Here are 11 point defects in crystals that contain silicon, each with its gap between filled and empty levels and maximum atomic spin moment. The numbers come from calculations with PBE+D3, run in CP2K 2026.2. The geometries used here were relaxed in advance with r2SCAN.

| crystal | crystal structure | defect | gap between filled and empty levels (eV) | max. spin moment of an atom (μB) |
|---|---|---|---|---|
| SiGe3O8 | C2 | Ge vacancy (site 2 of 2), cell of 23 atoms | 1.15 | 0.944 |
| Si5GeN8 | Pm | C-doped, cell of 28 atoms | 0.65 | 0.801 |
| K2SiF6 | Fm-3m | F vacancy, cell of 35 atoms | 1.62 | 0.754 |
| SiGe2SnO8 | P2 | Ge vacancy (site 2 of 2), cell of 23 atoms | 0.09 | 0.740 |
| SiGe5N8 | I-4 | 6.25% O | 0.02 | 0.713 |
| Si5C3 | P-43m | C interstitial, cell of 33 atoms | 0.20 | 0.689 |
| Si2GeN4 | Imma | C-doped, cell of 28 atoms | 0.00 | 0.544 |
| Si3Ge2SnN8 | C2 | In-doped, cell of 28 atoms | 0.03 | 0.526 |
| Mg2SiSnN4 | Pc | N vacancy (site 1 of 4), cell of 31 atoms | 0.27 | 0.361 |
| SiO2 | P3_221 | Al-doped, cell of 27 atoms | 0.00 | 0.224 |
| ZnCdSiGeO6 | R3 | Al-doped, cell of 40 atoms | 0.00 | 0.096 |

The F vacancy in K2SiF6 and the Ge vacancy in SiGe2SnO8 have nearly the same maximum atomic spin moment, 0.754 μB and 0.740 μB. Their gap between filled and empty levels differs clearly, 1.62 eV against 0.09 eV. The maximum atomic spin moment and the gap between filled and empty levels mostly move together. A larger maximum atomic spin moment usually comes with a larger gap between filled and empty levels. Compare SiGe5N8 with 6.25% O with the N vacancy in Mg2SiSnN4. The maximum atomic spin moment is 0.713 μB for SiGe5N8 with 6.25% O and 0.361 μB for the N vacancy in Mg2SiSnN4. The gap between filled and empty levels is 0.02 eV for SiGe5N8 with 6.25% O and 0.27 eV for the N vacancy in Mg2SiSnN4. So SiGe5N8 with 6.25% O has the larger maximum atomic spin moment but the smaller gap between filled and empty levels.